We calculated the maximum atomic spin moment and density of 12 crystals that contain calcium. The method was PBEsol, and the runs were done in Quantum ESPRESSO 7.5.

| crystal | max. spin moment of an atom (μB) | density (g/cm³) |
|---|---|---|
| CaCoCl5 (C2/c) | 0.618 | 3.0 |
| Ca2Fe2S2OF2 (I4/mmm) | 2.592 | 4.1 |
| CaNiCl5 (C2/c) | 0.134 | 3.0 |
| Ca2NiWO6 (Fm-3m) | 1.579 | 6.0 |
| CaFe2S2O (Pmmn) | 2.616 | 3.9 |
| CaMnF4 (I4/mcm) | 4.138 | 3.7 |
| CaFeH3 (cubic perovskite) | 0.922 | 4.0 |
| CaCrCl5 (C2/c) | 2.577 | 2.7 |
| CaNi2O4 (I4_1/a) | 0.655 | 4.9 |
| CaTiCl5 (C2/c) | 0.760 | 2.4 |
| CaMnSeS (R3m) | 4.274 | 4.1 |
| CaFe4O8 (R-3m) | 1.318 | 4.5 |

In the table, CaMnSeS has the largest maximum atomic spin moment. That value is 4.274 μB. At the other end sits CaNiCl5, with 0.134 μB. Does the maximum atomic spin moment follow the density? In this table, not in any clear way. Now split the table. 3 crystals contain sulfur. Their mean maximum atomic spin moment is 3.161 μB. The others average 1.411 μB.

One caveat: these calculations say nothing about whether each crystal can be made. Some are only known on paper.